We computed minimum direct gaps with r2SCAN+D3(BJ) in VASP for 9 crystals that contain gallium, and the table gives the results. The crystal structures had been relaxed beforehand, using PBE. The mean atomic mass in the table is not a calculated result: it follows directly from the chemical formula.

```
crystal	structure	mean atomic mass (u)	minimum direct gap (eV)
AlGaIn2O6	R3	42.23	2.59
GaInS3	Cm	56.14	1.35
AlGaIn2N4	Cm	47.80	1.12
AlGaIn2P4	P3m1	56.28	1.03
AlGa2Sb3	Imm2	88.62	0.61
GaInAsP	Pmm2	72.61	0.49
AlGaInAs3	P3m1	72.72	0.43
AlGa4Sb5	R3m	91.47	0.28
AlGa3InSb5	Imm2	95.98	0.25
```

There is a clear tendency in the table for a higher mean atomic mass to come with a smaller minimum direct gap. The tendency does not hold for GaInS3 compared with AlGaIn2N4. Although the mean atomic mass of GaInS3 is higher, at 56.14 u against 47.80 u, its minimum direct gap of 1.35 eV is larger than the 1.12 eV of AlGaIn2N4.

Calculations of this kind don't tell us whether all of these crystals can be made. Some of them exist only on paper.